## Calculated shear modulus and maximum zone-centre phonon frequency without LO shift of crystals of space group R3m

The table below lists the shear modulus and maximum zone-centre phonon frequency without LO shift of 12 crystals of space group R3m, as calculated with PBE in VASP 6.6.1.

| crystal | shear modulus (GPa) | max. phonon at Γ, no LO shift (cm⁻¹) |
|---|---|---|
| Cd3Hg2Te5 | 12.60 | 144 |
| CuAgBr2 | 7.26 | 153 |
| HgCdSe2 | 14.33 | 169 |
| Zn2Cd2Te3Se | 17.55 | 204 |
| Zn5Te3Se2 | 23.63 | 214 |
| MgZn4S5 | 28.98 | 386 |
| Mg2PCl | 11.28 | 392 |
| Al5As2P3 | 44.01 | 446 |
| Al4InP5 | 43.09 | 458 |
| TiMoN | 58.40 | 571 |
| Al4P3N | 43.92 | 668 |
| GeSiC2 | 164.65 | 897 |

For most pairs of crystals in the table, the one whose maximum zone-centre phonon frequency without LO shift is higher also has the higher shear modulus. The comparison between Mg2PCl and Zn2Cd2Te3Se departs from this pattern, since Mg2PCl has the higher maximum zone-centre phonon frequency without LO shift, 392 cm⁻¹ against 204 cm⁻¹, while its shear modulus is lower, 11.28 GPa against 17.55 GPa. Of the crystals in the table, GeSiC2 has the highest shear modulus, at 164.65 GPa, and CuAgBr2 the lowest shear modulus, at 7.26 GPa.